### Calculated density and mean nearest-neighbour distance of crystals that contain silicon

This table gives density and mean nearest-neighbour distance for 7 crystals that contain silicon. They were computed in UPET at the PET-OMAD-S level.

```json
[
  {"crystal": "Ge2SiN4", "structure": "I-42d", "density (g/cm³)": 5.08, "mean nearest-neighbour distance (Å)": 1.774},
  {"crystal": "SiGe5N8", "structure": "F-43m", "density (g/cm³)": 6.18, "mean nearest-neighbour distance (Å)": 1.882},
  {"crystal": "SiSnPb", "structure": "Cm", "density (g/cm³)": 6.31, "mean nearest-neighbour distance (Å)": 2.553},
  {"crystal": "WMo2Si5Ge", "structure": "Cm", "density (g/cm³)": 8.01, "mean nearest-neighbour distance (Å)": 2.595},
  {"crystal": "Pd2SiGe", "structure": "P2_1/m", "density (g/cm³)": 8.57, "mean nearest-neighbour distance (Å)": 2.453},
  {"crystal": "Mo5SiB2", "structure": "I4/mcm", "density (g/cm³)": 8.87, "mean nearest-neighbour distance (Å)": 2.293},
  {"crystal": "ZrHf7Si8", "structure": "Pmmm", "density (g/cm³)": 9.42, "mean nearest-neighbour distance (Å)": 2.699}
]
```

Of all entries, ZrHf7Si8 has the highest density (9.42 g/cm³) and Ge2SiN4 the lowest (5.08 g/cm³). Where the density is higher, the mean nearest-neighbour distance is mostly larger too. Compare Mo5SiB2 and SiSnPb: the density is 8.87 g/cm³ for Mo5SiB2 and 6.31 g/cm³ for SiSnPb, while the mean nearest-neighbour distance is 2.293 Å and 2.553 Å. So the crystal with the higher density here has the smaller mean nearest-neighbour distance.